Crystals of three elements: calculated Poisson's ratio and elastic constant C13

The Poisson's ratio and elastic constant C13 of 7 crystals of three elements were calculated with WC in SIESTA, and the results are collected in the following table.

```
crystal,structure,Poisson's ratio,C13 (GPa)
Li2NbF6,P-31m,0.253,44.2
Sn3Te2S,P-3m1,0.254,40.3
CdSnSb2,I-42d,0.319,34.5
BaAg2Se2,I4/mmm,0.323,41.8
TlCuS2,P-4m2,0.356,55.1
CuPtSn2,P-3m1,0.358,85.5
LaCuO2,P6_3/mmc,0.387,84.5
```

The elastic constant C13 ranges from 34.5 GPa for CdSnSb2 up to 85.5 GPa for CuPtSn2. Broadly speaking, the crystals with a higher Poisson's ratio are also those with a higher elastic constant C13, though the link is a tendency rather than a rule. A case that runs against it is CdSnSb2, whose Poisson's ratio of 0.319 exceeds the 0.253 of Li2NbF6, while its elastic constant C13 of 34.5 GPa is lower than the value for Li2NbF6, 44.2 GPa. Taking the 3 crystals that contain copper as one group, we find a mean elastic constant C13 of 75.0 GPa, and for all other crystals 40.2 GPa.